Below are the defect formation energy and density of states near the Fermi level of 16 oxygen interstitials. All values were calculated at the PBE+D3(BJ) level with VASP 6.6.1.

\begin{tabular}{lrrrr}
\hline
crystal & crystal structure & defect & defect formation energy (eV) & DOS within 0.4 eV of the Fermi level (states/eV per atom) \\
\hline
ZrSnTe4 & P3m1 & O interstitial, cell of 25 atoms & -2.667 & 0.4 \\
TiBr3 & R-3 & O interstitial, cell of 33 atoms & -1.913 & 0.5 \\
TaSe2 & P6\_3/mmc & O interstitial, cell of 25 atoms & -1.313 & 0.5 \\
TiSe2 & CdI2 type & O interstitial, cell of 28 atoms & -1.046 & 0.3 \\
HfTiSe4 & P-3m1 & O interstitial, cell of 25 atoms & -0.988 & 0.2 \\
TaMoSe4 & P-6m2 & O interstitial, cell of 25 atoms & -0.908 & 0.2 \\
NbSe2 & P6\_3/mmc & O interstitial, cell of 25 atoms & -0.782 & 0.5 \\
NbWTeSe3 & P3m1 & O interstitial, cell of 25 atoms & -0.734 & 0.3 \\
NbMoSe4 & P-6m2 & O interstitial, cell of 25 atoms & -0.665 & 0.3 \\
TaW3Se4S4 & P3m1 & O interstitial, cell of 37 atoms & -0.659 & 0.2 \\
NbMoS4 & P-6m2 & O interstitial, cell of 25 atoms & -0.331 & 0.2 \\
NbWSeS3 & P3m1 & O interstitial, cell of 25 atoms & -0.303 & 0.2 \\
NbWS4 & P-6m2 & O interstitial, cell of 25 atoms & -0.269 & 0.3 \\
PtTe2 & CdI2 type & O interstitial, cell of 28 atoms & -0.021 & 0.4 \\
CuTe & Pmmn & O interstitial, cell of 33 atoms & -0.011 & 0.4 \\
TaS2 & R-3m & O interstitial, cell of 25 atoms & 0.225 & 0.4 \\
\hline
\end{tabular}

Comparing the density of states near the Fermi level with the defect formation energy across the table, no consistent relation emerges. Averaged over the 5 crystals that contain sulfur, the defect formation energy is −0.267 eV. For the rest of the table the mean is −1.004 eV.

All defects considered are neutral. Their energies are given for atoms exchanged with the pure elements.